What you see in the table are the density of states near the Fermi level and net spin moment per atom of 10 crystals of space group Fm-3m, calculated with LDA using CP2K 2026.2. We took the structures as relaxed with PBEsol and did not relax them again. The mean atomic mass is not a calculated result. It follows directly from the formula.

| crystal | DOS within 0.2 eV of the Fermi level (states/eV per atom) | mean atomic mass (u) | net moment per atom (μB) |
|---|---|---|---|
| K3CoF6 | 0.8 | 29.0 | 0.4 |
| Na2MnAgF6 | 0.2 | 32.3 | 0.4 |
| K2MnAgF6 | 0.2 | 35.5 | 0.4 |
| Rb2MnAgF6 | 0.2 | 44.8 | 0.4 |
| AlFe3 | 0.9 | 48.6 | 1.5 |
| Fe3Si | 0.7 | 48.9 | 1.3 |
| La2TiMnS6 | 0.4 | 57.3 | 0.3 |
| La2VMnS6 | 0.6 | 57.6 | 0.5 |
| La2MnCrS6 | 0.3 | 57.7 | 0.7 |
| GaFe3 | 0.9 | 59.3 | 1.6 |

In general, a higher density of states near the Fermi level comes with a larger net spin moment per atom in this table, with some exceptions. One pair that breaks the pattern is K3CoF6 and La2MnCrS6. The density of states near the Fermi level of K3CoF6 is 0.8 states/eV per atom and that of La2MnCrS6 is 0.3 states/eV per atom, yet the net spin moment per atom of K3CoF6, 0.4 μB, is smaller than the 0.7 μB of La2MnCrS6. Averaged over the 3 crystals that contain iron, the net spin moment per atom is 1.5 μB. Over the remaining crystals it is 0.4 μB.